# Maximum gap near the Fermi level and defect formation energy of selenium vacancies

For 7 selenium vacancies, we worked out the maximum gap near the Fermi level and defect formation energy. The method was r2SCAN, and the program was GPAW. The table shows the values.

\begin{tabular}{lrrrr}
\hline
crystal & crystal structure & defect & max. gap near the Fermi level (eV) & defect formation energy (eV) \\
\hline
ZnCdTeSe & Cm & Se vacancy (next to 3 Cd and 1 Zn), cell of 23 atoms & 0.6 & 3.0 \\
Cd2HgTe2Se & P3m1 & Se vacancy, cell of 23 atoms & 0.8 & 2.9 \\
K2Se3 & Cmc2\_1 & Se vacancy (7-fold site), cell of 29 atoms & 0.9 & -0.7 \\
CaSeO4 & I4\_1/a & Se vacancy, cell of 23 atoms & 1.1 & 6.5 \\
Cd5Se2S3 & R3m & Se vacancy (site 2 of 2), cell of 29 atoms & 1.4 & 3.1 \\
ZnCd2Se2S & I-4m2 & Se vacancy, cell of 29 atoms & 1.6 & 2.9 \\
Ga2Se3 & Cc & Se vacancy (site 1 of 3), cell of 29 atoms & 1.7 & 2.8 \\
\hline
\end{tabular}

The Se vacancy in Ga2Se3 has the largest maximum gap near the Fermi level in the table, at 1.7 eV. The Se vacancy in ZnCdTeSe has the smallest maximum gap near the Fermi level, at 0.6 eV. For these crystals, the maximum gap near the Fermi level does not follow the defect formation energy in any clear way.

The defects carry no charge. Their energies count atoms as exchanged with the pure elements.